**Crystals that contain selenium: mean nearest-neighbour distance, formation energy and density**

I ran PBE+D3 calculations in CP2K for 17 crystals that contain selenium. The table gives their mean nearest-neighbour distance, formation energy and density. The mean atomic mass was not calculated. It is read off from the formula of each crystal.

```
crystal	mean nearest-neighbour distance (Å)	formation energy (eV/atom)	density (g/cm³)	mean atomic mass (u)
BiSbSe3 (Cm)	2.7358	-0.267	6.63	114
Bi6TeSe5 (P3m1)	2.9748	-0.275	7.98	148
Bi4TeSe3S2 (Cm)	2.8806	-0.350	7.21	126
Bi4TeSe5 (C2/m)	2.9355	-0.357	7.52	136
Zn3CdHg2Se6 (Cm)	2.5208	-0.483	6.34	99
Cd3Te2Se (Cm)	2.7453	-0.485	5.65	112
Zn4Te3Se (P-4m2)	2.5905	-0.486	5.51	90
In4Te2SeS (P3m1)	2.7372	-0.497	5.26	103
Zn2Hg2SeS3 (P3m1)	2.4401	-0.499	6.24	88
SbSeBr (Pnma)	2.7771	-0.539	5.20	94
Zn3HgSe4 (P3m1)	2.4876	-0.563	6.05	89
MgZn2Se3 (Immm)	2.6679	-0.698	5.52	65
NaBiSe2 (Fd-3m)	2.9842	-0.768	6.02	97
Zn4Se3S (Cc)	2.3948	-0.779	5.00	66
SrSbSe3 (R-3)	2.6553	-0.786	4.56	89
Bi4TeSeO4 (Cmmm)	2.5668	-0.915	9.17	111
MgSe (zinc blende)	2.5824	-1.208	3.23	52
```

For formation energy, BiSbSe3 is at the top with -0.267 eV/atom. MgSe is at the bottom with -1.208 eV/atom. Crystals with a higher mean atomic mass mostly have a higher formation energy as well. It is a tendency, not a strict rule. Bi4TeSeO4 and Zn2Hg2SeS3 go against this. Bi4TeSeO4 has the higher mean atomic mass, 111 u against 88 u. Yet its formation energy is lower, -0.915 eV/atom against -0.499 eV/atom.